Density of states near the Fermi level and mean nearest-neighbour distance calculated for films that contain germanium

The values in the table were obtained from PW91 calculations in SIESTA and cover the density of states near the Fermi level and mean nearest-neighbour distance of 7 films that contain germanium.

| crystal | crystal structure | film | DOS within 0.2 eV of the Fermi level (states/eV per atom) | mean nearest-neighbour distance (Å) |
|---|---|---|---|---|
| Ti2TaSi2Ge(010) | – | 8 Å, Ta at the surface | 0.73 | 2.52 |
| Ti2Si2GeSn(010) | – | 8 Å, Sn at the surface | 0.64 | 2.56 |
| TiSiGe(010) | – | 8 Å, Ge at the surface | 0.58 | 2.53 |
| NiIrGe2(010) | P2_1/m | 5.4 Å | 0.53 | 2.42 |
| Ti2Si2GeC(010) | – | 8 Å, C at the surface | 0.49 | 2.35 |
| SrNi2GeAs(101) | – | 8 Å, Ge at the surface | 0.49 | 2.46 |
| SiGe2Pb3(11-20) | P3m1 | 6.8 Å | 0.40 | 2.73 |

In this set, the mean nearest-neighbour distance was largest for SiGe2Pb3(11-20), with 2.73 Å, and smallest for Ti2Si2GeC(010), with 2.35 Å. The values did not reveal any clear link between the density of states near the Fermi level and the mean nearest-neighbour distance.